The distance to the site's neighbours and change in volume per atom of point defects in crystals that contain phosphorus

Calculations with CHGNet 0.3.0 in the chgnet package give the distance to the site's neighbours and change in volume per atom for each of the 13 point defects in crystals that contain phosphorus in the table.

| crystal | crystal structure | defect | mean distance to neighbours (Å) | change in volume (%) |
|---|---|---|---|---|
| Al3As2P | P3m1 | 8.33% Sn | 2.5948 | 2.097 |
| GaP | zinc blende | 12.5% Se | 2.5249 | 1.942 |
| FePS | P2_1/c | 25% Si | 2.3218 | 1.865 |
| In6As5P | Pm | Sb-doped, cell of 24 atoms | 2.8545 | 1.603 |
| AlGaIn2P4 | R3m | Hg-doped, cell of 32 atoms | 2.5729 | 1.594 |
| CdP2 | Pna2_1 | Ge-doped, cell of 24 atoms | 2.3489 | 0.967 |
| Al4SbAsP2 | Pm | 8.33% Si | 2.4937 | 0.727 |
| NbP | I4_1md | As-doped, cell of 36 atoms | 2.6029 | 0.519 |
| NbPO5 | P4/nmm | Hf-doped, cell of 28 atoms | 2.0235 | 0.418 |
| CaCd2P2 | P-3m1 | S-doped, cell of 30 atoms | 2.8810 | 0.341 |
| BP | zinc blende | S-doped, cell of 32 atoms | 2.0301 | 0.168 |
| GaInP2 | R3m | 14.3% Zn | 2.4180 | 0.093 |
| AlGa2Sb2P | P3m1 | As-doped, cell of 24 atoms | 2.5096 | -1.848 |

Comparing the change in volume per atom with the distance to the site's neighbours, no clear pattern appears in these data. Averaged over the 3 crystals that contain arsenic, the distance to the site's neighbours comes to 2.6477 Å, compared with 2.4234 Å for the rest. The distance to the site's neighbours ranges from 2.0235 Å for Hf-doped NbPO5 to 2.8810 Å for S-doped CaCd2P2.